**Crystals of space group I4/mcm, with calculated bulk modulus, formation energy and volume per atom**

The following 14 crystals of space group I4/mcm were calculated with SevenNet-0 in SevenNet 0.13.0, and the table reports their bulk modulus, formation energy and volume per atom.

<table>
<tr><th>crystal</th><th>bulk modulus (GPa)</th><th>formation energy (eV/atom)</th><th>volume per atom (Å³)</th></tr>
<tr><td>Ba3HfO5</td><td>56.7</td><td>-2.92</td><td>19.43</td></tr>
<tr><td>Th2Al</td><td>71.7</td><td>-0.24</td><td>28.21</td></tr>
<tr><td>KBa4Bi3O</td><td>23.1</td><td>-1.28</td><td>39.87</td></tr>
<tr><td>CoMo2</td><td>230.0</td><td>-0.03</td><td>14.21</td></tr>
<tr><td>V2Co</td><td>203.8</td><td>-0.10</td><td>12.70</td></tr>
<tr><td>Cd2Pd</td><td>62.6</td><td>-0.32</td><td>20.28</td></tr>
<tr><td>Na2Zn</td><td>19.8</td><td>0.02</td><td>26.86</td></tr>
<tr><td>Ir3Ge</td><td>281.3</td><td>-0.06</td><td>14.50</td></tr>
<tr><td>KBa4P3O</td><td>28.1</td><td>-1.29</td><td>30.29</td></tr>
<tr><td>KBa4Sb3O</td><td>19.1</td><td>-1.34</td><td>37.31</td></tr>
<tr><td>Hf2Co</td><td>116.8</td><td>-0.34</td><td>17.87</td></tr>
<tr><td>Cs3MgBr5</td><td>8.2</td><td>-1.84</td><td>42.66</td></tr>
<tr><td>Ta2Co</td><td>232.6</td><td>-0.28</td><td>15.61</td></tr>
<tr><td>In2Co</td><td>59.3</td><td>-0.01</td><td>19.12</td></tr>
</table>

A higher bulk modulus usually goes with a smaller volume per atom in this table. A case that does not fit is the comparison of Th2Al (bulk modulus 71.7 GPa, volume per atom 28.21 Å³) with Ba3HfO5 (bulk modulus 56.7 GPa, volume per atom 19.43 Å³), where the higher bulk modulus is accompanied by a larger volume per atom.

Calculations of this kind do not show whether all of these crystals can be made, and some of them exist only on paper.